**Calculated band gap and formation energy for crystals of space group P1 that contain chlorine**

This entry records band gap and formation energy for 16 crystals of space group P1 that contain chlorine. None of the values are measured: each comes from a PBE+D3(BJ) calculation in GPAW.

| crystal | band gap (eV) | formation energy (eV/atom) |
|---|---|---|
| SbI3Cl7F | 1.2 | −0.782 |
| TaNbBr5Cl3 | 0.8 | −1.234 |
| SbI3Cl3F5 | 1.4 | −1.244 |
| Ti2Br3Cl5 | 2.0 | −1.576 |
| HfTiBr5Cl3 | 1.7 | −1.635 |
| ZrHfBr7Cl | 2.8 | −1.688 |
| Zr2Br7Cl | 2.8 | −1.689 |
| YTaBr2Cl6 | 1.6 | −1.720 |
| ZrBr3Cl | 2.7 | −1.725 |
| ZrHfBr6Cl2 | 2.9 | −1.725 |
| Zr2Br5Cl3 | 2.8 | −1.762 |
| HfTiBrCl7 | 2.2 | −1.778 |
| Zr2Br3Cl5 | 3.1 | −1.836 |
| ZrHfBr3Cl5 | 3.1 | −1.839 |
| ZrHfBr2Cl6 | 3.2 | −1.877 |
| ZrHf2TiCl16 | 2.5 | −1.886 |

By and large, the band gap falls as the formation energy rises. Crystals whose formation energy is higher tend to have a band gap that is smaller. It does not hold for ZrHfBr6Cl2 against ZrHf2TiCl16: formation energy −1.725 eV/atom against −1.886 eV/atom, but band gap 2.9 eV against 2.5 eV, so the band gap of ZrHfBr6Cl2 is larger. Of the crystals listed, ZrHfBr2Cl6 has the largest band gap, at 3.2 eV, whilst TaNbBr5Cl3 has the smallest, at 0.8 eV.